For 6 point defects in crystals that contain boron I calculated the distance to the site's neighbours, substitution energy and maximum atomic spin moment with HSE06, using the unnamed code. The results are in the table below.

```
crystal     crystal structure                      defect  mean distance to neighbours (Å)  substitution energy (eV)  max. spin moment of an atom (μB)
CuBSe2                  I-42d   I-doped, cell of 32 atoms                            2.442                      2.56                             0.226
B                        R-3m  Fe-doped, cell of 48 atoms                            2.040                      4.15                             0.849
InAg2BSe4                 I-4  Ti-doped, cell of 32 atoms                            2.487                     -1.22                             0.887
BaGeB2O6                  R-3   N-doped, cell of 40 atoms                            1.429                      4.89                             0.508
KZn2BBr2O3                R32  As-doped, cell of 36 atoms                            2.031                      5.96                             0.252
MnB2                   P6/mmm  Cd-doped, cell of 24 atoms                            2.469                      3.90                             3.894
```

Crystals with a higher substitution energy mostly have a smaller distance to the site's neighbours, though not in every case. One exception is As-doped KZn2BBr2O3: its substitution energy is higher than that of N-doped BaGeB2O6 (5.96 eV against 4.89 eV), yet its distance to the site's neighbours is larger (2.031 Å against 1.429 Å). Substitution energy ranges from -1.22 eV for Ti-doped InAg2BSe4 up to 5.96 eV for As-doped KZn2BBr2O3.

Defect energies are for neutral defects, with atoms exchanged with the pure elements.